For this exercise we take 8 crystals that contain gallium and tabulate their longitudinal speed of sound and shear modulus, values that were calculated with PBE+rVV10L using VASP.

| crystal | structure | longitudinal speed of sound (km/s) | shear modulus (GPa) |
|---|---|---|---|
| GaSb | zinc blende | 4.0 | 28 |
| Sc3GaGe | Pm-3m | 5.5 | 38 |
| Sc3GaSi | Pm-3m | 6.0 | 40 |
| GaAs | zinc blende | 4.8 | 40 |
| Ga2AsP | P-4m2 | 5.4 | 46 |
| GaP | zinc blende | 6.0 | 51 |
| Sc3GaC | Pm-3m | 7.4 | 88 |
| GaN | zinc blende | 7.2 | 103 |

The longitudinal speed of sound ranges from 4.0 km/s for GaSb up to 7.4 km/s for Sc3GaC. As a rule, though not without exceptions, a higher longitudinal speed of sound goes together with a higher shear modulus in this table.

One exception is Sc3GaGe compared with GaAs. Its longitudinal speed of sound of 5.5 km/s exceeds the 4.8 km/s of GaAs, while its shear modulus of 38 GPa is lower than the 40 GPa of GaAs. Along Sc3GaC 7.4 km/s, Sc3GaSi 6.0 km/s, Sc3GaGe 5.5 km/s, where only one element is exchanged for its heavier neighbour in the same group, the longitudinal speed of sound goes down each time.